### Results for carbon interstitials: defect formation energy and maximum shift of a host atom

For each of 9 carbon interstitials, the table lists the defect formation energy and maximum shift of a host atom. These are computed values, obtained with PET-MAD-S 1.6 as implemented in UPET 0.3.1.

```json
[
  {"crystal": "CoNiSi4", "crystal structure": "Pmmn", "defect": "C interstitial, cell of 25 atoms", "defect formation energy (eV)": 4.230, "max. shift of a host atom (Å)": 0.28},
  {"crystal": "Ta3B2", "crystal structure": "P4/mbm", "defect": "C interstitial, cell of 31 atoms", "defect formation energy (eV)": 1.135, "max. shift of a host atom (Å)": 0.30},
  {"crystal": "TaSi3C4", "crystal structure": "P3m1", "defect": "C interstitial, cell of 33 atoms", "defect formation energy (eV)": 2.739, "max. shift of a host atom (Å)": 0.32},
  {"crystal": "Al4CuRu", "crystal structure": "P4/mmm", "defect": "C interstitial, cell of 25 atoms", "defect formation energy (eV)": 0.718, "max. shift of a host atom (Å)": 0.21},
  {"crystal": "RuSi", "crystal structure": "CsCl type", "defect": "C interstitial, cell of 33 atoms", "defect formation energy (eV)": 3.177, "max. shift of a host atom (Å)": 0.33},
  {"crystal": "Hf2InC", "crystal structure": "P6_3/mmc", "defect": "C interstitial, cell of 33 atoms", "defect formation energy (eV)": 1.807, "max. shift of a host atom (Å)": 0.22},
  {"crystal": "Pd", "crystal structure": "P6_3/mmc", "defect": "C interstitial, cell of 37 atoms", "defect formation energy (eV)": 0.478, "max. shift of a host atom (Å)": 0.06},
  {"crystal": "CaIn", "crystal structure": "I4/mmm", "defect": "C interstitial, cell of 33 atoms", "defect formation energy (eV)": 1.575, "max. shift of a host atom (Å)": 0.11},
  {"crystal": "ZrHfMo4", "crystal structure": "F-43m", "defect": "C interstitial, cell of 25 atoms", "defect formation energy (eV)": 0.464, "max. shift of a host atom (Å)": 0.54}
]
```

Sorting the crystals by defect formation energy does not bring the maximum shift of a host atom into any recognisable order. The largest maximum shift of a host atom in the table belongs to the C interstitial in ZrHfMo4, at 0.54 Å. The smallest belongs to the C interstitial in Pd, at 0.06 Å.

All defects considered here are neutral. Their energies refer to atoms exchanged with the pure elements.